Numerical experiment: density of states near the Fermi level and work function of films that contain germanium

For each of 11 films that contain germanium, the density of states near the Fermi level and work function were calculated with LDA in SIESTA and entered in the table below. Geometries were taken from a prior relaxation with r2SCAN.

| crystal | crystal structure | film | DOS within 0.2 eV of the Fermi level (states/eV per atom) | work function (eV) |
|---|---|---|---|---|
| BaMg2Ge2(100) | I4/mmm | 4.6 Å | 0.263 | 2.04 |
| BaIrGe(100) | P4/nmm | 10.5 Å | 0.585 | 2.07 |
| Hf2Ge(101) | I4/mcm | 4.1 Å | 1.084 | 3.75 |
| ScZrGa2Ge2(010) | Amm2 | 7.7 Å | 0.512 | 4.09 |
| Ti2MoGe2(100) | P4/mbm | 13.2 Å | 0.734 | 4.19 |
| TiTa2Si3Ge3(001) | C2 | 13.3 Å | 0.606 | 4.37 |
| Ni2SiGe(010) | Pmc2_1 | 11.3 Å | 0.487 | 4.42 |
| VWGe4(110) | C2/m | 6.1 Å | 0.548 | 4.80 |
| CoPtSiGe(010) | Pmc2_1 | 12.1 Å | 0.372 | 4.80 |
| WGe2(101) | I4/mmm | 6.1 Å | 0.658 | 4.93 |
| TiPtGe2(010) | Pmc2_1 | 12.9 Å | 0.684 | 5.00 |

Whether the density of states near the Fermi level is high or low tells little about the work function of these crystals. Hf2Ge(101) shows the highest density of states near the Fermi level in the table (1.084 states/eV per atom), BaMg2Ge2(100) the lowest (0.263 states/eV per atom).